**Band gap and formation energy in a set of crystals that contain oxygen**

Using PBE in VASP, the band gap and formation energy were calculated for 9 crystals that contain oxygen, and these values make up the table below.

```json
[
  {"crystal": "CuAg2O2", "structure": "R-3m", "band gap (eV)": 0.00, "formation energy (eV/atom)": -0.2238},
  {"crystal": "KCuO", "structure": "P4/mmm", "band gap (eV)": 0.46, "formation energy (eV/atom)": -0.8886},
  {"crystal": "Cu2SO5", "structure": "C2/m", "band gap (eV)": 0.00, "formation energy (eV/atom)": -0.9207},
  {"crystal": "ZnSnBi2O6", "structure": "Cm", "band gap (eV)": 1.70, "formation energy (eV/atom)": -1.3065},
  {"crystal": "BaMgMnO3", "structure": "Imm2", "band gap (eV)": 1.04, "formation energy (eV/atom)": -2.2274},
  {"crystal": "HfTiPb2O6", "structure": "R3m", "band gap (eV)": 2.61, "formation energy (eV/atom)": -2.4441},
  {"crystal": "CaLaInO4", "structure": "I4mm", "band gap (eV)": 2.86, "formation energy (eV/atom)": -2.4748},
  {"crystal": "Sc4Al2GaInO12", "structure": "R3", "band gap (eV)": 3.71, "formation energy (eV/atom)": -2.8953},
  {"crystal": "LuAlO3", "structure": "P3m1", "band gap (eV)": 2.81, "formation energy (eV/atom)": -3.1243}
]
```

- The two ends of the range of formation energy are CuAg2O2, with the highest formation energy of -0.2238 eV/atom, and LuAlO3, with the lowest formation energy of -3.1243 eV/atom.
- The band gap and the formation energy appear to be inversely linked, since a larger band gap generally comes with a lower formation energy in this set.
- An example that breaks the trend is KCuO, whose band gap of 0.46 eV is larger than the 0.00 eV of Cu2SO5, but whose formation energy of -0.8886 eV/atom is higher than the -0.9207 eV/atom of Cu2SO5.
- Among the 3 crystals that contain copper, the formation energy averages -0.6777 eV/atom, whereas the other crystals average -2.4121 eV/atom.